### Numerical experiment: mean nearest-neighbour distance and surface energy of films with (11-20) faces

Recorded below are the mean nearest-neighbour distance and surface energy of 7 films with (11-20) faces. Every value was calculated with PET-OMat-S using UPET.

| crystal | crystal structure | film | mean nearest-neighbour distance (Å) | surface energy (J/m²) |
|---|---|---|---|---|
| AgInTe2(11-20) | R3m | 4.7 Å | 2.7425 | 0.145 |
| GaSe(11-20) | NiAs type | 5.8 Å | 2.7273 | 0.329 |
| Bi(11-20) | R-3m | 13.7 Å | 3.0501 | 0.384 |
| GaBAs2(11-20) | P3m1 | 5.6 Å | 2.1618 | 0.391 |
| Al2InAsP2(11-20) | P3m1 | 4.0 Å | 2.3727 | 0.510 |
| GaAlP2(11-20) | R3m | 7.7 Å | 2.3524 | 0.816 |
| ScInN2(11-20) | R-3m | 9.8 Å | 2.1678 | 1.864 |

On the whole, the mean nearest-neighbour distance is smaller where the surface energy is higher. An exception is GaAlP2(11-20): its surface energy is higher than that of GaBAs2(11-20) (0.816 J/m² against 0.391 J/m²), yet its mean nearest-neighbour distance is larger (2.3524 Å against 2.1618 Å). Of the crystals in the table, ScInN2(11-20) has the highest surface energy, at 1.864 J/m², and AgInTe2(11-20) the lowest, at 0.145 J/m². For Bi(11-20) and GaBAs2(11-20) the surface energy is nearly equal (0.384 J/m², 0.391 J/m²), while the mean nearest-neighbour distance differs markedly (3.0501 Å, 2.1618 Å).